# Calculated band gap, transverse speed of sound, heat capacity at 300 K and entropy at 298 K for crystals that contain iron

Listed here are 14 crystals that contain iron together with their band gap, transverse speed of sound, heat capacity at 300 K and entropy at 298 K. The values come from PBEsol calculations run in VASP 6.6.1. PBEsol usually gives band gaps that are smaller than those measured.

```
crystal         structure  band gap (eV)  transverse speed of sound (km/s)  isobaric heat capacity at 300 K (J/(K·mol of atoms))  entropy at 298 K (J/(K·mol of atoms))
FeS2                 Pa-3          0.291                              5.37                                                  20.3                                     17
FeSi            CsCl type          0.000                              4.26                                                  21.4                                     19
FeSeS              Pmn2_1          0.517                              4.28                                                  21.7                                     21
SrFe2P2            I4/mmm          0.000                              3.43                                                  22.1                                     25
Fe2Se3S                Pm          0.365                              3.95                                                  22.3                                     23
NbFeAs       half-Heusler          0.558                              3.53                                                  22.6                                     25
FeAs2                Pnnm          0.222                              3.98                                                  22.6                                     25
NbV3Fe4Sb4          P-43m          0.198                              2.81                                                  22.9                                     27
FeSe2                Pa-3          0.000                              3.83                                                  22.9                                     25
NbVFe2Sb2           P-4m2          0.221                              2.88                                                  22.9                                     27
Nb4Fe3RuSb4         P-43m          0.376                              3.03                                                  23.2                                     29
TaFeSb       half-Heusler          0.860                              2.86                                                  23.2                                     30
FeTe2                Pnnm          0.000                              3.11                                                  23.7                                     31
Zr2Fe              I4/mcm          0.000                              2.08                                                  24.7                                     36
```

As a rule, the entropy at 298 K is higher where the heat capacity at 300 K is higher, though the trend is not strict. The trend does not hold for Fe2Se3S and SrFe2P2. Although Fe2Se3S has a higher heat capacity at 300 K (22.3 J/(K·mol of atoms) versus 22.1 J/(K·mol of atoms)), its entropy at 298 K is lower, at 23 J/(K·mol of atoms) compared with 25 J/(K·mol of atoms). The mean heat capacity at 300 K is 21.4 J/(K·mol of atoms) among the 3 crystals that contain sulfur and 22.9 J/(K·mol of atoms) among those that do not.